Here are the calculated band gaps for 8 crystals of space group R3 that contain oxygen, obtained with LAK in VASP 6.6.1. The structures used here were relaxed beforehand with r2SCAN. Unlike the other columns, the mean atomic mass follows directly from the formula.

```
crystal,mean atomic mass (u),band gap (eV)
Sc2TiInO6,35,0.0
LiTi2BiO6,41,3.3
LuYAl2O6,41,5.0
GaCuSn2O6,47,0.0
TiCd2SnO6,49,3.0
LiSn2BiO6,55,3.0
Lu2YScO6,58,4.6
LaFeBi2O6,71,2.2
```

Sorting by band gap does not sort the mean atomic mass in any recognizable way.